### Table of band gaps for crystals that contain sulfur

The band gaps shown for these 15 crystals that contain sulfur come from MVS calculations run in VASP. Before these calculations, the structures had been relaxed with HSE06. No calculation is needed for the mean atomic mass, which the formula fixes.

```
crystal,band gap (eV),mean atomic mass (u)
Be4SO3 (Imma),5.106,14.51
BeS (P4_2/mnm),3.972,20.54
AlCuS2 (I-42d),2.446,38.66
Cu4Se3C4SN4 (R3m),2.715,39.20
AgCSN (R3m),3.064,41.49
ZnGaCuS3 (Cm),1.383,49.14
GaCuS2 (I-42d),1.740,49.35
ZnGa2CdCu2S6 (P1),1.238,53.06
GeSnS4 (I-4),3.342,53.26
GaInCu2S4 (I-4),1.297,54.98
Al2CuAuS4 (I-4),2.176,55.34
GaCdCuS3 (Cm),1.104,56.98
CuInS2 (I-42d),0.896,60.62
Cu2HgGeS4 (I-42m),0.907,66.07
AlAuS2 (I-42d),1.902,72.02
```

Of the crystals listed, Be4SO3 has the largest band gap, at 5.106 eV, and CuInS2 the smallest, at 0.896 eV. In most cases, a crystal with a higher mean atomic mass has a smaller band gap. Compared with ZnGa2CdCu2S6, AlAuS2 has the higher mean atomic mass (72.02 u against 53.06 u) and still the larger band gap (1.902 eV against 1.238 eV). Likewise, GeSnS4 does not follow the tendency relative to AlCuS2. Its mean atomic mass is higher (53.26 u against 38.66 u), and its band gap is nevertheless larger (3.342 eV against 2.446 eV). For ZnGa2CdCu2S6 and GeSnS4, the mean atomic mass is close, at 53.06 u and 53.26 u. The band gap, at 1.238 eV and 3.342 eV, is not.